# Calculated linear thermal expansion coefficient at 300 K, Debye temperature and heat capacity at 300 K of crystals of space group Fm-3m

Here we collect 8 crystals of space group Fm-3m together with their linear thermal expansion coefficient at 300 K, Debye temperature and heat capacity at 300 K. Every value was calculated with r2SCAN, using VASP 6.6.1.

| crystal | linear thermal expansion at 300 K (×10⁻⁶/K) | elastic Debye temperature (K) | isobaric heat capacity at 300 K (J/(K·mol of atoms)) |
|---|---|---|---|
| Ba2ZrTiO6 | 9.1 | 576.36 | 20.9 |
| Ba2TiSnO6 | 8.7 | 563.14 | 20.6 |
| Ba2NbAlO6 | 8.7 | 574.87 | 20.0 |
| Ba2HfTiO6 | 8.5 | 542.95 | 20.7 |
| Ba2TiNbO6 | 8.4 | 571.25 | 20.8 |
| V3Mo | 7.2 | 289.73 | 24.1 |
| VCr3 | 6.2 | 557.87 | 22.3 |
| VMo3 | 5.1 | 458.26 | 23.3 |

Of all the crystals in the table, Ba2ZrTiO6 has the largest linear thermal expansion coefficient at 300 K, 9.1 ×10⁻⁶/K, and VMo3 the smallest, 5.1 ×10⁻⁶/K. On the whole, the Debye temperature is higher where the linear thermal expansion coefficient at 300 K is larger, although this is a tendency and not a strict rule. One exception: Ba2TiSnO6 has a larger linear thermal expansion coefficient at 300 K than Ba2TiNbO6 (8.7 ×10⁻⁶/K against 8.4 ×10⁻⁶/K), while its Debye temperature is lower (563.14 K against 571.25 K). The 3 crystals that contain vanadium have a mean linear thermal expansion coefficient at 300 K of 6.2 ×10⁻⁶/K, the others one of 8.7 ×10⁻⁶/K.

Whether all of these crystals can be made is not something these calculations reveal. Some exist only on paper.